**Table of distance to the site's neighbours, maximum gap near the Fermi level and change in volume per atom for point defects in crystals that contain nitrogen**

The distance to the site's neighbours, maximum gap near the Fermi level and change in volume per atom of 9 point defects in crystals that contain nitrogen are given below. These values come from calculations with PBE in VASP.

| crystal | crystal structure | defect | mean distance to neighbours (Å) | max. gap near the Fermi level (eV) | change in volume (%) |
|---|---|---|---|---|---|
| Si3N4 | P6_3/m | Ce-doped, cell of 28 atoms | 2.13 | 1.13 | 6.7 |
| AlGa2N3 | P3m1 | Hg-doped, cell of 24 atoms | 2.22 | 1.05 | 3.5 |
| GaAlN2 | Cm | Ge-doped, cell of 32 atoms | 1.97 | 2.46 | 1.2 |
| GaN | wurtzite | 12.5% Zn | 2.02 | 1.57 | 0.6 |
| Sc2AlN3 | P2/m | 4.17% C | 2.20 | 0.21 | 0.5 |
| Sr3SbN | Pm-3m | Bi-doped, cell of 35 atoms | 3.70 | 0.26 | 0.3 |
| MgTiN2 | Pnma | O-doped, cell of 32 atoms | 2.13 | 0.93 | 0.0 |
| Ca3SbN | Pm-3m | Te-doped, cell of 35 atoms | 3.49 | 0.48 | -0.1 |
| YAlGaN3 | Cm | 16.7% Zr | 2.18 | 2.13 | -1.0 |

The largest maximum gap near the Fermi level in the table belongs to Ge-doped GaAlN2, at 2.46 eV. The smallest belongs to Sc2AlN3 with 4.17% C, at 0.21 eV. A tendency appears when we sort by the distance to the site's neighbours. As the distance to the site's neighbours becomes larger, the maximum gap near the Fermi level mostly becomes smaller.

An example against the trend is Te-doped Ca3SbN compared with Sc2AlN3 with 4.17% C. With 3.49 Å against 2.20 Å, Te-doped Ca3SbN has the larger distance to the site's neighbours. Its maximum gap near the Fermi level, however, is larger: 0.48 eV against 0.21 eV. Of the crystals in the table, 4 contain gallium. Their average maximum gap near the Fermi level is 1.80 eV. For the remaining crystals the average is 0.60 eV. Two crystals can match in the distance to the site's neighbours and still differ in the maximum gap near the Fermi level. For Hg-doped AlGa2N3 and YAlGaN3 with 16.7% Zr the distances to the site's neighbours are 2.22 Å and 2.18 Å. The maximum gaps near the Fermi level are 1.05 eV and 2.13 eV.